### Worked example with crystals that contain scandium: bulk modulus, mean nearest-neighbour distance and shear modulus

Below you will find 14 crystals that contain scandium. Their bulk modulus, mean nearest-neighbour distance and shear modulus were calculated with PET-OMAD-S, and UPET 0.3.1 was the program used.

| crystal | structure | bulk modulus (GPa) | mean nearest-neighbour distance (Å) | shear modulus (GPa) |
|---|---|---|---|---|
| Sc4CuAg3 | Im-3m | 87 | 2.8948 | 34 |
| Sc3PbS4 | Pm-3m | 89 | 2.6855 | 38 |
| Sc2AsP | P4/mmm | 90 | 2.6675 | 55 |
| Sc5GaP6 | P4/mmm | 95 | 2.6063 | 47 |
| Sc4S3N | Pm-3m | 116 | 2.4952 | 77 |
| ScAlGaIn3N6 | Cm | 148 | 2.0001 | 59 |
| YSc2N3 | P-3m1 | 187 | 2.2851 | 146 |
| Y2Sc2AlN5 | R3m | 188 | 2.2504 | 124 |
| YSc2GaN4 | R3m | 190 | 2.2349 | 90 |
| Sc3Ga2InN6 | Cm | 193 | 2.1635 | 116 |
| YSc2AlN4 | Cmme | 193 | 2.1979 | 143 |
| YScAlN3 | Cm | 194 | 2.1805 | 115 |
| Sc4AlN5 | I4/m | 209 | 2.1553 | 158 |
| Sc2Al3GaN6 | P-1 | 221 | 2.0578 | 160 |

Next, compare bulk modulus and mean nearest-neighbour distance. In this table, a higher bulk modulus usually goes along with a smaller mean nearest-neighbour distance. Not every pair follows it. Compare YSc2AlN4 and ScAlGaIn3N6: the bulk modulus of YSc2AlN4 is 193 GPa, that of ScAlGaIn3N6 is 148 GPa, but for the mean nearest-neighbour distance we find 2.1979 Å for YSc2AlN4 and 2.0001 Å for ScAlGaIn3N6, so the mean nearest-neighbour distance of YSc2AlN4 is larger. Looking down the column, Sc4CuAg3 has the largest mean nearest-neighbour distance in the table (2.8948 Å), while ScAlGaIn3N6 has the smallest (2.0001 Å).